Table of band gaps for crystals that contain hydrogen

We calculated the band gaps of 9 crystals that contain hydrogen with PBE0, using VASP 6.6.1. The results are listed below. Mean atomic masses need no calculation of the kind above. They are read off the chemical formula.

```
crystal,band gap (eV),mean atomic mass (u)
H4NF (P6_3mc),8.58,6.2
NaH (rock salt),5.63,12.0
NaH (zinc blende),5.35,12.0
CsH (CsCl type),4.30,67.0
CsH (rock salt),3.96,67.0
NaH (P6_3/mmc),4.96,12.0
NaH (CsCl type),2.61,12.0
H4CN2O (P-42_1m),7.38,7.5
LiHS (Ama2),5.42,13.3
```

H4NF has the largest band gap in the table, 8.58 eV, and NaH (CsCl type) has the smallest band gap, 2.61 eV. The band gap and the mean atomic mass tend to move in opposite directions: a larger band gap usually comes with a lower mean atomic mass. LiHS and NaH (CsCl type) go against this tendency. LiHS has the larger band gap (5.42 eV against 2.61 eV), yet its mean atomic mass is higher: 13.3 u against 12.0 u.